Calculations with r2SCAN in the unnamed plane-wave code were carried out for 10 crystals of space group P4/mmm that contain platinum. The table gives the resulting density, elastic constant C11, Young's modulus and transverse speed of sound.

```
crystal      density (g/cm³)  C11 (GPa)  Young's modulus (GPa)  transverse speed of sound (km/s)
Al5Co4Pt                 7.9        374                 302.96                               3.9
Ta2PtW                  18.4        372                 236.73                               2.2
ZnPt                    15.3        329                 192.66                               2.2
Al6Co3PtRu2              8.1        306                 286.46                               3.7
AgPt                    15.5        303                 123.04                               1.7
Cu2PtW                  15.2        301                 100.57                               1.5
AuPt                    19.9        295                  93.72                               1.3
Al6Ni3PtRu2              8.0        281                 250.68                               3.5
TaAlPt2                 16.3        264                 171.41                               2.0
Al6Cu3PtRu2              7.8        239                 199.16                               3.1
```

Of the crystals in the table, AuPt has the highest density at 19.9 g/cm³, and Al6Cu3PtRu2 the lowest at 7.8 g/cm³. Across the table, the transverse speed of sound tends to decrease as the density increases, though not in every case. Not every pair follows the trend, however. Ta2PtW has a higher density than Cu2PtW, with 18.4 g/cm³ compared with 15.2 g/cm³, but its transverse speed of sound of 2.2 km/s is higher than the 1.5 km/s of Cu2PtW.

The calculations give no indication of whether each of these crystals can be produced. Some of them have so far been described only in theory.